# Computed formation energy, longitudinal speed of sound and elastic constant C12 of crystals of space group P3m1

Listed below are 17 crystals of space group P3m1. For each, the formation energy, longitudinal speed of sound and elastic constant C12 were obtained by calculation with SevenNet-l3i5 in SevenNet.

```
crystal	formation energy (eV/atom)	longitudinal speed of sound (km/s)	C12 (GPa)
LuScAl2O6	-3.1071	5.354	116
ScInO3	-2.4177	5.299	131
HfTi4CrN6	-1.5222	6.888	181
MgZn2S3	-1.0108	5.460	47
Ti2NbP2C	-0.9896	6.957	84
MgZn2SeS2	-0.9702	4.904	46
MgCd5Se3S3	-0.7425	3.879	41
Zn5Cd3S8	-0.7214	4.569	48
Zn4TeSe3	-0.6301	3.846	43
Al3CuIr	-0.6293	5.322	110
Zn2CdHgS4	-0.5653	4.053	47
Zn5HgTe6	-0.4224	3.355	30
AlGa3In2Sb6	-0.1214	3.202	23
AlCoCuIr	-0.0759	5.052	168
CoCuPt	0.0256	5.064	217
Co2RhRu	0.0963	5.812	198
Si2GeSn3	0.1197	4.031	32
```

A higher elastic constant C12 goes, as a rule, with a higher longitudinal speed of sound. The tendency does not hold for CoCuPt and Ti2NbP2C. With an elastic constant C12 of 217 GPa, CoCuPt exceeds Ti2NbP2C (84 GPa), but the longitudinal speed of sound of CoCuPt, 5.064 km/s, is lower than that of Ti2NbP2C, 6.957 km/s. With respect to the elastic constant C12, the extremes are CoCuPt at 217 GPa and AlGa3In2Sb6 at 23 GPa. Of the crystals listed, 3 contain cobalt. Their mean elastic constant C12 is 194 GPa, while that of the others is 70 GPa. The calculations do not show which of these crystals can actually be prepared. Some have been described only theoretically.